The table below lists the formation energy and mean nearest-neighbour distance of 12 crystals of space group R-3m that contain nitrogen, all calculated with PBEsol in Quantum ESPRESSO.

| crystal | formation energy (eV/atom) | mean nearest-neighbour distance (Å) |
|---|---|---|
| BaCN2 | −0.847 | 1.63 |
| Zr3Hf4N7 | −1.965 | 2.24 |
| Ti4C3N | −1.206 | 2.12 |
| Zr2NO | −2.291 | 2.25 |
| Hf3Nb2N5 | −1.651 | 2.22 |
| Sr2N | −0.654 | 2.58 |
| Zr4C3N | −1.225 | 2.30 |
| Sc4AlN5 | −1.916 | 2.19 |
| Y2In3N5 | −0.681 | 2.36 |
| Sc4GaN5 | −1.705 | 2.20 |
| Hf4C3N | −1.297 | 2.27 |
| CaGeN2 | −0.257 | 1.88 |

Of the crystals listed, Sr2N has the largest mean nearest-neighbour distance, 2.58 Å, and BaCN2 the smallest, 1.63 Å. The mean nearest-neighbour distance does not follow the formation energy in any recognisable way here. Only one element differs between the members of the series Ti4C3N 2.12 Å, Zr4C3N 2.30 Å, Hf4C3N 2.27 Å, moving down a group, and the mean nearest-neighbour distance goes up at some steps and down at others.